## Crystals that contain nickel: calculated mean nearest-neighbour distance and density

Using LAMMPS with EAM, the mean nearest-neighbour distance and density were calculated for 19 crystals that contain nickel, and the table below presents them side by side. While the other values are calculated, the mean atomic mass simply follows from the chemical formula of each crystal.

| crystal | structure | mean atomic mass (u) | mean nearest-neighbour distance (Å) | density (g/cm³) |
|---|---|---|---|---|
| NiAg4 | I4/m | 98.03 | 2.807 | 10.11 |
| NiAg2Pd | Pmmm | 95.21 | 2.739 | 10.45 |
| NiAu3 | C2/m | 162.40 | 2.712 | 17.18 |
| CoNi2Pt3 | C2/m | 126.93 | 2.598 | 16.54 |
| FeCoNi2PdPt3 | Pmm2 | 115.48 | 2.568 | 14.99 |
| FeNiPdPt | R3m | 104.01 | 2.559 | 13.21 |
| Fe2Co2Ni2PdPt | Pmmm | 81.06 | 2.555 | 11.21 |
| Fe3NiPdPt | Pmm2 | 87.95 | 2.545 | 11.73 |
| NiCu9Pt2 | P4/mmm | 85.06 | 2.534 | 12.08 |
| Fe2Ni3Pt3 | Pmmm | 109.13 | 2.532 | 14.93 |
| Fe3Co2Ni7 | P-4m2 | 58.02 | 2.502 | 8.65 |
| CoNi2Cu2 | R3m | 60.68 | 2.498 | 8.91 |
| FeNi3 | C2/m | 57.98 | 2.494 | 8.71 |
| CoNi3 | Cu3Au type | 58.75 | 2.493 | 8.90 |
| NiCu | C2/m | 61.12 | 2.485 | 8.83 |
| AlNi | C2/m | 42.84 | 2.449 | 5.81 |
| Al4CoNi | P4/mmm | 37.59 | 2.431 | 4.19 |
| FeNi2 | cubic Laves | 57.74 | 2.427 | 8.41 |
| Al3Ni5 | Cmmm | 46.80 | 2.414 | 6.96 |

The two ends of the table in mean nearest-neighbour distance are NiAg4, with 2.807 Å, and Al3Ni5, with 2.414 Å, the former having the largest mean nearest-neighbour distance and the latter the smallest mean nearest-neighbour distance. If we order the crystals by mean atomic mass, we see that those with a higher mean atomic mass mostly also have a larger mean nearest-neighbour distance, though not in every case. Compare CoNi2Pt3 with NiAg4: CoNi2Pt3 has the higher mean atomic mass, 126.93 u against 98.03 u, while its mean nearest-neighbour distance of 2.598 Å is smaller than the 2.807 Å of NiAg4. The same reversal appears when FeCoNi2PdPt3 is compared with NiAg2Pd. The mean atomic mass of FeCoNi2PdPt3, 115.48 u, is higher than that of NiAg2Pd, 95.21 u, whereas the mean nearest-neighbour distance of FeCoNi2PdPt3 is smaller, at 2.568 Å against 2.739 Å.